Listed below are the maximum atomic spin moments of 7 crystals of space group I4/mmm, as calculated with r2SCAN+rVV10 using the unnamed code. Mean atomic masses were obtained from the chemical formulas rather than from the calculations.

| crystal | max. spin moment of an atom (μB) | mean atomic mass (u) |
|---|---|---|
| Sr2CaFe2Sb2O8 | 3.01 | 46.57 |
| MnFe6Co | 3.21 | 56.12 |
| PrNi2Si2 | 2.03 | 62.89 |
| MnCo5Pt2 | 3.71 | 92.47 |
| MnCo5Ni2 | 3.44 | 58.37 |
| MnCo5Pd2 | 3.75 | 70.31 |
| LiNi8 | 0.74 | 52.94 |

The mean atomic masses and maximum atomic spin moments in the table are broadly correlated: crystals with a higher mean atomic mass mostly show a larger maximum atomic spin moment. An exception to this trend is PrNi2Si2: its mean atomic mass is higher than that of MnFe6Co (62.89 u vs 56.12 u), yet its maximum atomic spin moment is smaller (2.03 μB vs 3.21 μB).